# Shear modulus, Debye temperature, elastic constant C13 and bulk modulus of crystals that contain sulfur, calculated values

Calculated values of the shear modulus, Debye temperature, elastic constant C13 and bulk modulus are reported here for 17 crystals that contain sulfur. All calculations used PBE as implemented in VASP.

```
crystal     structure  shear modulus (GPa)  elastic Debye temperature (K)  C13 (GPa)  bulk modulus (GPa)
Zn2Be2SeS3       P3m1                38.80                          408.1       39.8                  74
ScGaAu2S4       P-3m1                20.55                          221.2       51.4                  65
Zn3SeS2          P3m1                30.78                          316.8       36.5                  65
CaZn6CdS8       P-42m                21.46                          284.7       51.8                  62
Mg2ZnS3          P3m1                22.79                          350.0       37.2                  60
Ge2PbS3         P-3m1                40.59                          315.9       41.4                  59
MgZnCdS3         P3m1                21.39                          286.1       37.9                  58
Zn3CdSe2S2       P3m1                24.44                          265.4       35.7                  58
Mg2SeS          P-4m2                17.96                          297.4       43.6                  50
MgZn3Te2S2       P3m1                23.09                          259.0       29.3                  50
Mg3Cd3Se5S       P3m1                15.51                          213.1       32.4                  46
Sn2TeS         P4/mmm                26.99                          234.8        8.4                  45
Pb2TeS         P4/mmm                25.84                          193.7        9.8                  44
Mg3Te2S         I-4m2                14.03                          221.3       34.1                  40
Mg2HgTe2S        P3m1                13.96                          181.8       25.4                  38
GeSnS2            R3m                20.87                          247.6       24.9                  36
K2BaS2          P-3m1                12.96                          222.3       17.8                  25
```

The Debye temperature ranges from 181.8 K for Mg2HgTe2S to 408.1 K for Zn2Be2SeS3. The table shows a tendency for bulk modulus and Debye temperature to increase together: where the bulk modulus is higher, the Debye temperature is mostly higher. The tendency does not hold for ScGaAu2S4 and Mg2SeS. Although ScGaAu2S4 has a higher bulk modulus (65 GPa, against 50 GPa for Mg2SeS), its Debye temperature of 221.2 K is lower than the 297.4 K of Mg2SeS. A further exception concerns Mg3Cd3Se5S and GeSnS2. Mg3Cd3Se5S has the higher bulk modulus (46 GPa against 36 GPa), yet its Debye temperature (213.1 K) is lower than that of GeSnS2 (247.6 K). Averaged over the 7 crystals that contain zinc, the Debye temperature is 310.0 K. For the remaining crystals the mean is 234.9 K.